# Computed density of states near the Fermi level and mean nearest-neighbour distance for films with (11-20) faces

Using PBE in VASP, we computed the density of states near the Fermi level and mean nearest-neighbour distance of 13 films with (11-20) faces. The table summarizes what came out.

```
crystal         crystal structure                    film  DOS within 0.2 eV of the Fermi level (states/eV per atom)  mean nearest-neighbour distance (Å)
Al(11-20)                     hcp                   4.3 Å                                                       0.45                               2.7371
CoAgAs2(11-20)              P-3m1                   7.6 Å                                                       0.77                               2.4036
FeNi(11-20)                  R-3m                   7.6 Å                                                       1.11                               2.4246
TiCu(11-20)               WC type                   4.1 Å                                                       1.35                               2.5987
NbMoCN(11-20)                P3m1                   5.9 Å                                                       0.41                               2.0684
LuRuS2(11-20)                R-3m                   5.8 Å                                                       0.65                               2.4456
Lu(11-20)                     hcp                   5.3 Å                                                       1.91                               3.2880
ZrNbN2(11-20)               P-6m2                   7.7 Å                                                       0.66                               2.1289
HfNbN2(11-20)               P-6m2                   7.6 Å                                                       0.56                               2.1257
Zr(11-20)                     hcp                   8.1 Å                                                       1.10                               3.0450
Sc2Al(11-20)             P6_3/mmc                   9.8 Å                                                       1.25                               2.9222
MoP(11-20)                      –  10 Å, P at the surface                                                       0.90                               2.4265
TaC(11-20)                WC type                   6.1 Å                                                       0.50                               2.1226
```

Of the crystals listed, Lu(11-20) has the highest density of states near the Fermi level (1.91 states/eV per atom) and NbMoCN(11-20) has the lowest density of states near the Fermi level (0.41 states/eV per atom). Sorting by mean nearest-neighbour distance and by density of states near the Fermi level gives broadly similar orders, since crystals with a larger mean nearest-neighbour distance tend to have a higher density of states near the Fermi level. When Al(11-20) and CoAgAs2(11-20) are compared, the tendency is reversed: Al(11-20) has the larger mean nearest-neighbour distance, 2.7371 Å against 2.4036 Å, yet its density of states near the Fermi level is lower, 0.45 states/eV per atom against 0.77 states/eV per atom. For the 3 crystals that contain niobium, the mean density of states near the Fermi level comes to 0.54 states/eV per atom. For all others it comes to 1.00 states/eV per atom.